For 15 crystals that contain mercury, densities of states near the Fermi level were calculated with PBE, using GPAW 26.7.0. The table gives the results. The crystal structures were relaxed beforehand with PBEsol. Mean atomic masses come from the formulas, not from the calculations.

| crystal | structure | DOS within 0.2 eV of the Fermi level (states/eV per atom) | mean atomic mass (u) |
|---|---|---|---|
| HgPbTeSe | P4/mmm | 0.263 | 153.6 |
| CeIn3Hg2Rh | P-4m2 | 1.216 | 141.2 |
| Ga2Hg3Pt3 | Pmm2 | 0.329 | 165.8 |
| Hg3SnTeS3 | Pmm2 | 0.246 | 118.0 |
| ZnHg3 | Cu3Au type | 0.329 | 166.8 |
| CdHg3 | I4/mmm | 0.320 | 178.5 |
| LiGa3Hg3Bi | P4mm | 0.375 | 128.4 |
| HgSnS2 | R-3m | 0.322 | 95.9 |
| Hg3AsP | P-6m2 | 0.274 | 141.5 |
| Li4HgRh2Pb | R3m | 0.355 | 80.2 |
| CdHg3TeS3 | Pmm2 | 0.366 | 117.2 |
| Hg2SnTeSe2 | Imm2 | 0.296 | 134.2 |
| Hg2PI | R3m | 0.053 | 139.8 |
| KHg | P-1 | 0.462 | 119.8 |
| Hg2Pb3Te5 | C2/m | 0.273 | 166.1 |

The density of states near the Fermi level ranges from 0.053 states/eV per atom for Hg2PI to 1.216 states/eV per atom for CeIn3Hg2Rh. In this table, density of states near the Fermi level and mean atomic mass show no clear relation.